## Table of maximum atomic spin moment, mean nearest-neighbour distance and degree of spin polarisation near the Fermi level for crystals of space group Pmm2

The table lists the maximum atomic spin moment, mean nearest-neighbour distance and degree of spin polarisation near the Fermi level of 8 crystals of space group Pmm2. All values were calculated with rev-vdW-DF2 in VASP.

<table>
<tr><th>crystal</th><th>max. spin moment of an atom (μB)</th><th>mean nearest-neighbour distance (Å)</th><th>degree of spin polarisation (%)</th></tr>
<tr><td>TiAlSb2O6</td><td>0.53</td><td>1.918</td><td>57</td></tr>
<tr><td>Cr2TeI2O</td><td>3.32</td><td>2.460</td><td>90</td></tr>
<tr><td>Cr2BiIBr2</td><td>3.39</td><td>2.606</td><td>83</td></tr>
<tr><td>Cr2TeBr2O</td><td>3.52</td><td>2.318</td><td>89</td></tr>
<tr><td>FeSbSO2</td><td>2.51</td><td>2.026</td><td>7</td></tr>
<tr><td>TiSiSnC</td><td>0.68</td><td>2.145</td><td>6</td></tr>
<tr><td>VFeS2F2</td><td>2.21</td><td>2.111</td><td>9</td></tr>
<tr><td>Cr2TeCl2O</td><td>3.56</td><td>2.241</td><td>91</td></tr>
</table>

The degree of spin polarisation near the Fermi level and the maximum atomic spin moment tend to rise together. A higher degree of spin polarisation near the Fermi level mostly goes with a larger maximum atomic spin moment. Compare TiAlSb2O6 and FeSbSO2. TiAlSb2O6 has a higher degree of spin polarisation near the Fermi level, 57 % against 7 %. Yet its maximum atomic spin moment is smaller, 0.53 μB against 2.51 μB. Consider Cr2TeCl2O 3.56 μB, Cr2TeBr2O 3.52 μB, Cr2TeI2O 3.32 μB. One element goes down a group from each crystal to the next. The maximum atomic spin moment falls every time.